Estimated Vickers hardness and Poisson's ratio of crystals that contain boron

For 11 crystals that contain boron, estimated Vickers hardness and Poisson's ratio were calculated with PBE in VASP and are tabulated below.

```
crystal	structure	estimated Vickers hardness (GPa)	Poisson's ratio
BAs	zinc blende	18.9	0.1402
B3SbAs2	Imm2	16.2	0.1511
B4Sb2AsP	P-42m	15.7	0.1586
GaB3P4	P-43m	16.7	0.1706
B3P2N	P3m1	21.8	0.1961
AlBAs2	P3m1	8.7	0.2197
InBSbP	P3m1	6.8	0.2333
Al3BAs4	P-43m	7.4	0.2390
InBSbAs	R3m	5.5	0.2510
InBP2	P-4m2	8.3	0.2520
Al2GaB2N5	R3m	15.5	0.3021
```

Crystals with a higher Poisson's ratio mostly have a lower estimated Vickers hardness. The trend does not hold for Al2GaB2N5 and InBSbP: with a higher Poisson's ratio (0.3021 against 0.2333), Al2GaB2N5 has a higher estimated Vickers hardness (15.5 GPa against 6.8 GPa). Extremes of Poisson's ratio: Al2GaB2N5 at 0.3021 and BAs at 0.1402.